## Distance to the site's neighbours and change in volume per atom of niobium-doped crystals

The table lists distance to the site's neighbours and change in volume per atom for 7 niobium-doped crystals, all calculated at the r2SCAN level with the unnamed plane-wave code.

```json
[
  {"crystal": "Ag", "crystal structure": "fcc", "defect": "Nb-doped, cell of 27 atoms", "mean distance to neighbours (Å)": 2.901, "change in volume (%)": 0.5},
  {"crystal": "Ba3ZrHf2O9", "crystal structure": "P4/mmm", "defect": "Nb-doped, cell of 30 atoms", "mean distance to neighbours (Å)": 2.055, "change in volume (%)": -0.8},
  {"crystal": "WN", "crystal structure": "WC type", "defect": "Nb-doped, cell of 36 atoms", "mean distance to neighbours (Å)": 2.211, "change in volume (%)": 0.3},
  {"crystal": "Sr3V2O8", "crystal structure": "R-3m", "defect": "Nb-doped, cell of 26 atoms", "mean distance to neighbours (Å)": 1.834, "change in volume (%)": 2.9},
  {"crystal": "ZrHf3O8", "crystal structure": "Amm2", "defect": "Nb-doped, cell of 24 atoms", "mean distance to neighbours (Å)": 2.005, "change in volume (%)": -0.5},
  {"crystal": "Ta3Au", "crystal structure": "Pm-3n", "defect": "Nb-doped, cell of 32 atoms", "mean distance to neighbours (Å)": 3.030, "change in volume (%)": 0.0},
  {"crystal": "ZrTi2Ga4", "crystal structure": "I4/mmm", "defect": "Nb-doped, cell of 28 atoms", "mean distance to neighbours (Å)": 2.748, "change in volume (%)": -1.1}
]
```

For these entries, distance to the site's neighbours and change in volume per atom appear unrelated. The 3 crystals that contain zirconium have a mean change in volume per atom of -0.8 %. The others average 0.9 %.